### Maximum zone-centre phonon frequency without LO shift, elastic constant C33 and Debye temperature of crystals that contain antimony from calculation

Here you find 7 crystals that contain antimony with their maximum zone-centre phonon frequency without LO shift, elastic constant C33 and Debye temperature, each calculated with PBEsol in VASP.

```
crystal    structure  max. phonon at Γ, no LO shift (cm⁻¹)  C33 (GPa)  elastic Debye temperature (K)
Ga4SbAs2P        R3m                                 351.2        135                          310.9
Al4SbAs2P      I-42m                                 407.9        103                          373.1
Al3InSb4         R3m                                 320.5         97                          253.4
AlIn2SbP2      I-4m2                                 378.2         81                          277.1
In5SbAs4       I-4m2                                 217.3         73                          224.8
AlIn3Sb4       P-4m2                                 301.8         63                          208.7
Ba2SbCl         R-3m                                 122.0         22                          163.6
```

Sort the table by Debye temperature, and the maximum zone-centre phonon frequency without LO shift mostly increases along with it. Compare Ga4SbAs2P and AlIn2SbP2: the Debye temperature is 310.9 K for Ga4SbAs2P and 277.1 K for AlIn2SbP2, while the maximum zone-centre phonon frequency without LO shift is 351.2 cm⁻¹ and 378.2 cm⁻¹. So Ga4SbAs2P has the higher Debye temperature but a lower maximum zone-centre phonon frequency without LO shift. The mean Debye temperature is 320.4 K for the 3 crystals that contain phosphorus and 212.6 K for the rest. The results do not show whether all of these crystals can be made. Some are known only from calculations.